# Table of density of states near the Fermi level and work function for films that contain silicon

This table holds 10 films that contain silicon. Each row gives the density of states near the Fermi level and work function, calculated with PW91 in VASP. PBEsol provides the relaxed structures. The calculations here start from them.

| crystal | crystal structure | film | DOS within 0.2 eV of the Fermi level (states/eV per atom) | work function (eV) |
|---|---|---|---|---|
| SrSi2(11-20) | R-3m | 7.8 Å | 0.49 | 2.952 |
| HfSi(001) | Pnma | 15.6 Å | 0.55 | 4.073 |
| NbSi2(0001) | P6_222 | 6.6 Å | 0.90 | 4.095 |
| WSiGe(110) | I4mm | 9.2 Å | 0.57 | 4.418 |
| TaWSi4(010) | Cmmm | 4.0 Å | 1.02 | 4.465 |
| HfNi2Si2(100) | I4/mmm | 5.6 Å | 0.75 | 4.641 |
| ZrCo2Si2(100) | I4/mmm | 3.7 Å | 0.89 | 4.672 |
| PdPtSiGe(100) | Pmn2_1 | 7.1 Å | 0.39 | 4.730 |
| CoPtSi2(010) | Pmc2_1 | 5.9 Å | 0.47 | 4.759 |
| CoSi2(110) | fluorite | 7.5 Å | 0.64 | 4.996 |

We find no clear link between the work function and the density of states near the Fermi level in these crystals. CoSi2(110) has the largest work function in the table, at 4.996 eV. SrSi2(11-20) has the smallest, at 2.952 eV.